Data for films with (100) faces: calculated work function and density of states near the Fermi level

The following data cover 9 films with (100) faces. For each, the table gives the work function and density of states near the Fermi level, calculated with rVV10 in VASP 6.6.1. The crystal structures were relaxed beforehand with PBEsol, a different method from the one used for the values here.

```
crystal         crystal structure                     film  work function (eV)  DOS within 0.2 eV of the Fermi level (states/eV per atom)
Ir2Ru5B14(100)                  –  10 Å, Ir at the surface                5.36                                                        0.3
CuSe2(100)                   Pnnm                   15.0 Å                5.11                                                        0.4
CoSbS(100)                 Pmn2_1                    7.2 Å                4.95                                                        0.7
TaSiAs(100)                P4/nmm                    7.0 Å                4.68                                                        0.6
CoB(100)                     Pnma                    7.6 Å                4.67                                                        0.7
MnAlGe(100)                P4/nmm                    3.8 Å                4.58                                                        0.9
ThCo2Si2(100)              I4/mmm                    4.0 Å                4.28                                                        0.6
Hf3Ge2(100)                P4/mbm                    3.5 Å                4.12                                                        1.5
Ti2SeS(100)                  Imm2                    9.9 Å                3.91                                                        0.8
```

As a rule, crystals with a higher density of states near the Fermi level have a smaller work function, though the tendency is not strict. Compare CoSbS(100) with ThCo2Si2(100): the density of states near the Fermi level of CoSbS(100) is higher (0.7 states/eV per atom against 0.6 states/eV per atom), while its work function is larger (4.95 eV against 4.28 eV). This runs against the tendency. The highest density of states near the Fermi level in the table belongs to Hf3Ge2(100) (1.5 states/eV per atom). The lowest density of states near the Fermi level belongs to Ir2Ru5B14(100) (0.3 states/eV per atom).